This table holds calculated values of the band gap and lattice parameter a for 9 crystals of space group P31m. The calculations were done in SIESTA at the AM05 level.

| crystal | band gap (eV) | a (Å) |
|---|---|---|
| Mg3Zn3TeSe5 | 1.921 | 7.2275 |
| ScAl2In3N6 | 1.394 | 5.8871 |
| Mg3Zn3Te5Se | 1.284 | 7.5610 |
| Zn5CdTe6 | 1.185 | 7.5983 |
| Al5InSb6 | 0.914 | 7.6344 |
| ZnCd5Te6 | 0.853 | 7.9153 |
| Hg3Pb3TeSe2S3 | 0.614 | 7.3530 |
| Zn6Te3Se2S | 0.523 | 7.2003 |
| Zn3Hg3TeSe2S3 | 0.505 | 7.1823 |

For the lattice parameter a, the two extremes are ZnCd5Te6, at 7.9153 Å, and ScAl2In3N6, at 5.8871 Å. The lattice parameter a does not follow the band gap in any clear way across this table.

It is worth remembering that not all crystals considered here are known to be makeable. Calculations of this kind cannot settle that, and some exist only on paper.